# Listing of elastic constant C12, lattice parameter a and estimated Vickers hardness for crystals of space group P-43m that contain carbon

We calculate elastic constant C12, lattice parameter a and estimated Vickers hardness for 6 crystals of space group P-43m that contain carbon with r2SCAN, using the unnamed code, and list them below.

| crystal | C12 (GPa) | a (Å) | estimated Vickers hardness (GPa) |
|---|---|---|---|
| SnC7 | 152.45 | 4.01 | 30.6 |
| Ge3C5 | 121.94 | 4.33 | 29.2 |
| Si3SnC4 | 126.40 | 4.53 | 24.1 |
| SiSn3C4 | 108.37 | 4.87 | 16.4 |
| GeSn4C3 | 72.66 | 5.33 | 9.5 |
| Sn5C3 | 68.53 | 5.46 | 6.4 |

- The highest elastic constant C12 belongs to SnC7 (152.45 GPa), the lowest to Sn5C3 (68.53 GPa).
- Crystals with a larger lattice parameter a tend to have a lower elastic constant C12.
- Exceptions exist, among them Si3SnC4 and Ge3C5. The lattice parameter a of Si3SnC4 is larger (4.53 Å versus 4.33 Å), while its elastic constant C12 is higher (126.40 GPa versus 121.94 GPa).